**Calculated minimum direct gaps for crystals of three elements**

Calculated quantities: minimum direct gaps. Set: 6 crystals of three elements. Method: revPBE. Program: Quantum ESPRESSO 7.5. Atomic positions and cell parameters were taken from a preceding rev-vdW-DF2 relaxation. Mean atomic masses are obtained from the formulas, not from the calculations.

```
crystal,structure,mean atomic mass (u),minimum direct gap (eV)
MgSn5O6,P4mm,59.5,1.602
ZnPbS2,P-6m2,84.2,0.586
CdSnO2,P4/nmm,65.8,1.316
AlB3N4,P-6m2,14.4,2.404
WMoO6,Amm2,47.0,0.963
CdSn5O6,P4mm,66.8,1.110
```

The largest value of minimum direct gap is found for AlB3N4, the smallest for ZnPbS2. The two values are 2.404 eV and 0.586 eV. A higher mean atomic mass is mostly accompanied by a smaller minimum direct gap. The tendency does not hold for CdSnO2 compared with WMoO6. Although the mean atomic mass of CdSnO2 is higher (65.8 u against 47.0 u), its minimum direct gap, 1.316 eV, is larger than the 0.963 eV of WMoO6.